# Calculated maximum atomic spin moment and mean nearest-neighbour distance of crystals of three elements

For 8 crystals of three elements, the maximum atomic spin moment and mean nearest-neighbour distance were computed at the PBE level with GPAW. The results are collected in the table. The mean atomic mass is not a result of the calculations but follows directly from the formula.

```
crystal,structure,max. spin moment of an atom (μB),mean atomic mass (u),mean nearest-neighbour distance (Å)
TiFeH2,Pmma,1.00,26.4,1.7739
ScCrO3,R32,2.68,29.0,2.0295
TiMnO3,R3c,4.17,30.2,1.9255
MgMnAs2,R3m,3.18,57.3,2.4151
Ti4CuPd,P4/mmm,0.26,60.2,2.6034
Co2NiAg,P4mm,1.76,71.1,2.4949
MnAgAs,P4/nmm,3.61,79.2,2.5473
Co2NiPt,Pmmm,1.84,92.9,2.4704
```

Where the mean atomic mass is higher, the mean nearest-neighbour distance is, as a rule, larger too. An exception is formed by Co2NiPt and Ti4CuPd: the mean atomic mass of Co2NiPt (92.9 u) is higher than that of Ti4CuPd (60.2 u), yet its mean nearest-neighbour distance (2.4704 Å) is smaller than that of Ti4CuPd (2.6034 Å). The mean nearest-neighbour distance ranges from 1.7739 Å for TiFeH2 to 2.6034 Å for Ti4CuPd.